Calculated volume per atom, density and band gap are tabulated for 9 crystals of space group R32. Calculations were done with PW91 in VASP.

\begin{tabular}{lrrr}
\hline
crystal & volume per atom (Å³) & density (g/cm³) & band gap (eV) \\
\hline
Y2TiPbO6 & 15.22 & 5.770 & 1.4 \\
SrAl2B2Se7 & 31.88 & 3.108 & 1.9 \\
Si5Sn & 18.11 & 3.960 & 0.0 \\
Au5Sn & 19.01 & 16.066 & 0.0 \\
Y2TiGeO6 & 14.55 & 4.500 & 0.8 \\
Y2TiSnO6 & 15.00 & 4.876 & 0.9 \\
SrY2TiO6 & 15.14 & 4.489 & 2.1 \\
SrAl2B2O7 & 14.26 & 2.670 & 4.7 \\
SrAl2B2S7 & 27.13 & 1.977 & 2.4 \\
\hline
\end{tabular}

Going down a group in the series Y2TiGeO6 0.8 eV, Y2TiSnO6 0.9 eV, Y2TiPbO6 1.4 eV, the band gap goes up at every step. A higher density mostly goes with a smaller band gap here. The trend is not followed by Y2TiPbO6 and Si5Sn. The density of Y2TiPbO6 is higher (5.770 g/cm³, against 3.960 g/cm³ for Si5Sn), while the band gap of Y2TiPbO6, at 1.4 eV, is larger than the 0.0 eV of Si5Sn. The mean band gap is 2.8 eV for the 4 crystals that contain strontium and 0.6 eV for all others. Calculations of this kind do not show whether all of these crystals can be made. Some exist only on paper.